Transverse speed of sound, maximum zone-centre phonon frequency without LO shift, elastic constant C12 and elastic constant C44 of crystals that contain platinum

Each of the 7 crystals that contain platinum below appears with its transverse speed of sound, maximum zone-centre phonon frequency without LO shift, elastic constant C12 and elastic constant C44. The values come from calculations with EAM in LAMMPS.

```
crystal             transverse speed of sound (km/s)  max. phonon at Γ, no LO shift (cm⁻¹)  C12 (GPa)  C44 (GPa)
Ni2CuPt12 (I4/m)                                1.92                                   194        223      96.35
Co2NiPt (R3m)                                   2.12                                   297        149      53.74
Fe6CoPt (R-3m)                                  2.85                                   291        154      73.75
Co3NiCu5Pt (P4mm)                               2.37                                   296         74      90.10
AgAu2Pt (P-6m2)                                 1.38                                   141        140      24.80
NiPt3 (Cu3Au type)                              1.96                                   200        232      95.95
Pt5Mo (P-62m)                                   1.60                                   170        228      31.91
```

A higher transverse speed of sound usually goes with a higher maximum zone-centre phonon frequency without LO shift, although the trend is not strict. Fe6CoPt and Co2NiPt run against this trend: Fe6CoPt has the higher transverse speed of sound (2.85 km/s against 2.12 km/s), yet its maximum zone-centre phonon frequency without LO shift is lower, 291 cm⁻¹ against 297 cm⁻¹.

AgAu2Pt has the lowest maximum zone-centre phonon frequency without LO shift of the set and Co2NiPt the highest, with 141 cm⁻¹ and 297 cm⁻¹. The 3 crystals that contain cobalt have a mean maximum zone-centre phonon frequency without LO shift of 295 cm⁻¹, the others one of 176 cm⁻¹.